## Selected crystals of three elements: calculated transverse speed of sound, volume per atom and elastic constant C12

This table contains calculated transverse speed of sound, volume per atom and elastic constant C12 for 9 crystals of three elements. Method: PET-OMat-S. Code: UPET 0.3.1.

| crystal | structure | transverse speed of sound (km/s) | volume per atom (Å³) | C12 (GPa) |
|---|---|---|---|---|
| HgZnTe2 | P-4m2 | 1.6 | 33.1 | 16.9 |
| Cd2TeS | R3m | 1.5 | 31.0 | 30.9 |
| Sn2TeS | P4/mmm | 1.9 | 29.3 | 52.4 |
| LiIn2Pt | Heusler | 1.7 | 18.0 | 75.9 |
| In2Ni3Au | P6/mmm | 1.9 | 17.2 | 100.8 |
| Zr2Nb4C3 | P-3m1 | 3.0 | 15.2 | 101.2 |
| Al3RhIr2 | P4/mmm | 3.0 | 13.6 | 159.9 |
| TiMoN | I4_1md | 3.3 | 12.4 | 160.8 |
| Ta4NbC5 | R-3m | 3.7 | 11.3 | 181.4 |

Sorting the table by volume per atom yields precisely the reverse of the order by elastic constant C12. No crystal in the table exceeds Ta4NbC5 in elastic constant C12 (181.4 GPa), and none falls below HgZnTe2 (16.9 GPa).